For 11 crystals that contain gallium, the table gives the minimum direct gaps as calculated with HSEsol using VASP 6.6.1. The geometries used here had been relaxed with PBE. Mean atomic masses come from the chemical formulas, not from the calculations.

```
crystal     structure  minimum direct gap (eV)  mean atomic mass (u)
Al2GaInSb4      P-4m2                    1.001                  90.7
Ga4As3P          Amm2                    1.273                  66.8
AlGa5As5P          Pm                    1.350                  65.1
GaIn3N4         P-43m                    0.776                  58.8
GaIn2N3         I-4m2                    0.844                  56.9
Ga2InN3         P-3m1                    1.447                  49.4
AlGaIn2N4        P3m1                    1.349                  47.8
AlGa5N6            R3                    3.321                  38.3
YSc2GaN4        I-4m2                    1.651                  38.1
Sc2GaN3        I4/mmm                    1.544                  33.6
YAl2GaN4         P3m1                    3.469                  33.6
```

Where the minimum direct gap is larger, the mean atomic mass is usually lower. Compared with GaIn3N4, Al2GaInSb4 has the larger minimum direct gap (1.001 eV against 0.776 eV) and still the higher mean atomic mass (90.7 u against 58.8 u). The minimum direct gap ranges from 0.776 eV for GaIn3N4 to 3.469 eV for YAl2GaN4.